**Minimum optical phonon frequency, band gap and effective hole mass of crystals that contain lutetium**

We calculate the minimum optical phonon frequency, band gap and effective hole mass of 10 crystals that contain lutetium with LDA, using VASP, and collect the results below.

```
crystal    structure  min. optical phonon at Γ (cm⁻¹)  band gap (eV)  hole mass (mₑ)
Lu2ScGaS6      P-6m2                          -122.17           0.61           0.274
LuTaO4         P-4m2                          -130.61           2.33           1.275
LuTaO4         I-4m2                            68.75           2.63           2.857
LuScO3          P3m1                           156.41           3.68           0.766
LuGaO3           R3c                           127.78           3.71           4.000
LaLuO3          R-3c                          -122.72           3.80           0.915
Lu2AlGaO6       C2/m                          -134.46           3.81           2.124
LuAlO3           R32                           141.33           4.15           1.609
LuYO3           P3m1                           127.74           4.30           0.805
LaLuAl2O6        R32                          -132.47           4.89           0.925
```

- We see no clear trend linking the minimum optical phonon frequency to the band gap in these data.
- The minimum optical phonon frequency ranges from -134.46 cm⁻¹ for Lu2AlGaO6 up to 156.41 cm⁻¹ for LuScO3.
- LuTaO4 (P-4m2) and LaLuAl2O6 have nearly the same minimum optical phonon frequency, -130.61 cm⁻¹ and -132.47 cm⁻¹, but clearly different band gaps, 2.33 eV and 4.89 eV.

As a rule, LDA underestimates band gaps relative to measurement. Read negative entries in this phonon table as imaginary frequencies. Where one appears, the structure does not hold as a stable form. Some of these crystals exist only on paper, and calculations of this kind do not show whether all of them can be made.